Computed mean nearest-neighbour distance, effective electron mass and band gap for a set of crystals that contain sulfur

Below we give the mean nearest-neighbour distance, effective electron mass and band gap for 10 crystals that contain sulfur, as calculated with SCAN in VASP.

```
crystal             mean nearest-neighbour distance (Å)  electron mass (mₑ)  band gap (eV)
Pb2SO5 (C2/m)                                     1.783               0.584          3.397
MgCo2S4 (spinel)                                  2.299               0.779          1.337
SiS2 (P3_221)                                     2.134               0.552          2.853
Sn2SO5 (C2/m)                                     1.756               0.629          2.760
La6Ag2SiGeS14 (P3)                                2.447               0.982          2.276
ZnS (wurtzite)                                    2.325               0.198          2.780
Pb4Se3S (P-6m2)                                   2.950               0.264          1.328
La2HS2F (P-6m2)                                   2.596               0.467          2.429
MgCd2S3 (Imm2)                                    2.471               0.207          2.196
Sc2CdS4 (I-4)                                     2.458               1.380          2.689
```

Of all entries, Pb4Se3S shows the largest mean nearest-neighbour distance, at 2.950 Å, while Sn2SO5 shows the smallest mean nearest-neighbour distance, at 1.756 Å. A larger band gap mostly goes with a smaller mean nearest-neighbour distance in this set. One exception is La2HS2F: its band gap is larger than that of MgCo2S4 (2.429 eV against 1.337 eV), yet its mean nearest-neighbour distance is larger (2.596 Å against 2.299 Å). Although the band gap of Sn2SO5 (2.760 eV) is close to that of ZnS (2.780 eV), their mean nearest-neighbour distance differs clearly, at 1.756 Å and 2.325 Å.